**Table of bulk modulus, volume per atom and density for crystals of three elements**

For 8 crystals of three elements, the bulk modulus, volume per atom and density were calculated with r2SCAN, using the unnamed plane-wave code, and the results are collected in the table. Unlike the other columns, the mean atomic mass needs no calculation. It is fixed by the chemical formula.

| crystal | structure | bulk modulus (GPa) | mean atomic mass (u) | volume per atom (Å³) | density (g/cm³) |
|---|---|---|---|---|---|
| MgBe7C4 | P-43m | 183.81 | 11 | 7.55 | 2.5 |
| Ca3GeS | Imma | 40.68 | 45 | 28.43 | 2.6 |
| TiVO4 | Pmn2_1 | 79.72 | 27 | 10.97 | 4.1 |
| SrCuGe3 | Fmm2 | 71.31 | 74 | 19.96 | 6.1 |
| Sn2TeSe | P4/mmm | 48.92 | 111 | 29.79 | 6.2 |
| NiSiGe | P4/nmm | 140.44 | 53 | 14.13 | 6.2 |
| Mg3HgO4 | P2/m | 152.18 | 42 | 10.77 | 6.5 |
| Hg2TeSe | P-4m2 | 44.57 | 152 | 32.48 | 7.8 |

As a rule, where the volume per atom is larger, the bulk modulus is lower. Compare Sn2TeSe with Ca3GeS: although Sn2TeSe has the larger volume per atom, 29.79 Å³ as opposed to 28.43 Å³, its bulk modulus (48.92 GPa) is higher than that of Ca3GeS (40.68 GPa). Close agreement in volume per atom between TiVO4 and Mg3HgO4, at 10.97 Å³ and 10.77 Å³, is not matched in bulk modulus, which comes to 79.72 GPa and 152.18 GPa respectively. No crystal here exceeds MgBe7C4 in bulk modulus, which reaches 183.81 GPa, and none falls below Ca3GeS, which comes to 40.68 GPa.